Table of mean nearest-neighbour distance, density and formation energy for crystals that contain sulfur

For 11 crystals that contain sulfur, mean nearest-neighbour distance, density and formation energy were calculated with HSE06 using the unnamed code. The results are listed below.

\begin{tabular}{lrrr}
\hline
crystal & mean nearest-neighbour distance (Å) & density (g/cm³) & formation energy (eV/atom) \\
\hline
Cu2AgC3S3N3 (Cm) & 1.500 & 2.885 & 0.143 \\
GeSeS (P4/mbm) & 2.443 & 4.906 & 0.066 \\
Cu3AsS4 (P-43m) & 2.257 & 4.437 & -0.282 \\
CuGeAsS (R3m) & 2.288 & 4.967 & -0.293 \\
Cu2GeS3 (Cm) & 2.228 & 4.364 & -0.321 \\
Cu2HgSiS4 (I-42m) & 2.243 & 5.149 & -0.530 \\
AlGaCu2Se2S2 (C2) & 2.324 & 4.545 & -0.784 \\
Zn2Cd2SeS3 (R3m) & 2.446 & 4.690 & -0.834 \\
Mg4Te3S (Cm) & 2.629 & 3.472 & -1.137 \\
Mg6SeS5 (P-62m) & 2.587 & 2.947 & -1.530 \\
YAgS2 (P-42\_1m) & 2.635 & 4.940 & -1.546 \\
\hline
\end{tabular}

In most pairs of crystals, the one with the higher formation energy has the smaller mean nearest-neighbour distance. An exception: GeSeS has a formation energy of 0.066 eV/atom against -0.530 eV/atom for Cu2HgSiS4, so the higher value, but a mean nearest-neighbour distance of 2.443 Å against 2.243 Å, which is larger. Values of formation energy range from -1.546 eV/atom for YAgS2 to 0.143 eV/atom for Cu2AgC3S3N3. The 6 crystals that contain copper have a mean formation energy of -0.345 eV/atom. The others average -0.996 eV/atom.